I computed the density, lattice parameter a, density of states near the Fermi level and Fermi velocity of 8 crystals of the NiAs type at the PBEsol level with VASP, and the table below summarizes the values.

```
crystal  density (g/cm³)  a (Å)  DOS within 0.2 eV of the Fermi level (states/eV per atom)  mean Fermi velocity (×10⁵ m/s)
CoNi               9.413   2.45                                                        1.0                            3.20
CrN                6.985   2.67                                                        0.7                            3.60
LaI                7.062   3.91                                                        0.5                            3.96
CuS                5.584   3.55                                                        0.7                            4.69
ScAs               4.854   3.80                                                        0.2                            4.99
ZnPt              13.089   3.74                                                        0.3                            5.42
TaS               11.804   3.22                                                        0.6                            6.18
GaSb               6.846   3.86                                                        0.6                            9.65
```

In general, the density of states near the Fermi level is lower where the lattice parameter a is larger, though not in every case. For LaI and ScAs, the trend is reversed: LaI has the larger lattice parameter a of the two (3.91 Å and 3.80 Å), but the density of states near the Fermi level of LaI (0.5 states/eV per atom) is higher than that of ScAs (0.2 states/eV per atom). LaI has the largest lattice parameter a in the table, at 3.91 Å, while the smallest lattice parameter a, 2.45 Å, belongs to CoNi.